For 6 crystals that contain hydrogen, the table gives the band gap and effective electron mass that VASP yields at the SCAN level. The crystal structures stem from an earlier PBE relaxation. The mean atomic mass does not come from the calculations but follows from the formula.

| crystal | structure | band gap (eV) | electron mass (mₑ) | mean atomic mass (u) |
|---|---|---|---|---|
| NaZr2HO5 | Cm | 3.2 | 1.4 | 32 |
| Cs4HI2F | Cmmm | 3.4 | 0.7 | 101 |
| Cs2HI | P4/mbm | 3.3 | 0.7 | 98 |
| Li2PdH4 | I4/mmm | 1.6 | 0.4 | 18 |
| CaMgH4 | P2_1/m | 2.8 | 0.8 | 11 |
| NaHf2HO5 | Cm | 3.3 | 0.6 | 51 |

NaZr2HO5 shows the largest effective electron mass in the table (1.4 mₑ), while Li2PdH4 shows the smallest (0.4 mₑ). The mean atomic mass does not follow the effective electron mass in any clear way here. Such calculations cannot settle whether each crystal here can be made, and a few of them exist only on paper.